Table of elastic constant C44, shear modulus and transverse speed of sound for crystals that contain germanium

We consider 14 crystals that contain germanium. Their elastic constant C44, shear modulus and transverse speed of sound were calculated with MACE at the MACE-MPA-0 level and are listed below.

| crystal | C44 (GPa) | shear modulus (GPa) | transverse speed of sound (km/s) |
|---|---|---|---|
| WSiGe (P3_212) | 129.8 | 135.8 | 3.50 |
| NbCoGe (half-Heusler) | 82.5 | 79.1 | 3.17 |
| YTaSiGeO8 (I-4m2) | 52.5 | 69.8 | 3.47 |
| CdCo6Ge6 (P6/mmm) | 34.6 | 58.3 | 2.61 |
| ZrHfGe2O8 (P-4m2) | 51.0 | 58.0 | 3.14 |
| GePbB2O6 (R-3) | 40.1 | 54.0 | 3.05 |
| LuGaGe (P-6m2) | 51.2 | 32.2 | 1.90 |
| Ge9Pb (R3m) | 25.6 | 30.4 | 2.30 |
| Cr2AlGe (P6_3/mmc) | 33.1 | 28.8 | 2.16 |
| GeO2 (P3_121) | 32.0 | 26.1 | 2.54 |
| GePb4C3 (P-43m) | 37.5 | 25.8 | 1.71 |
| Ge5Sn3 (P-43m) | 28.0 | 21.6 | 1.99 |
| Cd4SiGeO8 (I-4) | 34.2 | 15.5 | 1.69 |
| GeSn3Pb4 (P-43m) | 9.3 | 8.1 | 1.07 |

The highest shear modulus is found for WSiGe and the lowest for GeSn3Pb4. On the whole, the crystals with the higher shear modulus are also those with the higher transverse speed of sound. Compare LuGaGe with GeO2. The shear modulus is higher for LuGaGe (32.2 GPa, against 26.1 GPa), while the transverse speed of sound of LuGaGe is lower (1.90 km/s, against 2.54 km/s). Of the crystals in the table, 3 contain silicon. Their mean shear modulus is 73.7 GPa, and that of the others 38.4 GPa.